# Calculated effective hole mass and effective electron mass for crystals of space group P-3m1

Using FLEUR at the PBE level, we calculated the effective hole mass and effective electron mass of 11 crystals of space group P-3m1. The values are listed below. The geometries come from an earlier relaxation with PBEsol. Unlike the other columns, the mean atomic mass was not calculated. It is fixed by the formula of each crystal.

| crystal | mean atomic mass (u) | hole mass (mₑ) | electron mass (mₑ) |
|---|---|---|---|
| Cs2RbI3 | 122.00 | 0.889 | 0.28 |
| CaMg2Bi2 | 101.33 | 0.103 | 0.04 |
| LiSbTe2 | 95.97 | 0.276 | 0.13 |
| BaAg2S2 | 83.44 | 0.374 | 0.17 |
| Li2CuI3 | 76.35 | 0.951 | 0.47 |
| Mg3Te2Se | 67.85 | 0.325 | 0.24 |
| LuGa2InO6 | 52.52 | 2.557 | 0.28 |
| BaMg2P2 | 49.58 | 0.351 | 0.39 |
| YGa2InO6 | 43.92 | 2.031 | 0.30 |
| Li2SnO2 | 32.92 | 0.975 | 0.53 |
| Li2CuCl3 | 30.63 | 2.558 | 0.43 |

On the whole, the effective electron mass is smaller where the mean atomic mass is higher. Compare Li2CuI3 with YGa2InO6: Li2CuI3 has the higher mean atomic mass (76.35 u against 43.92 u) but the larger effective electron mass (0.47 mₑ against 0.30 mₑ). The mean effective electron mass is 0.39 mₑ among the 4 crystals that contain lithium and 0.24 mₑ among the remainder.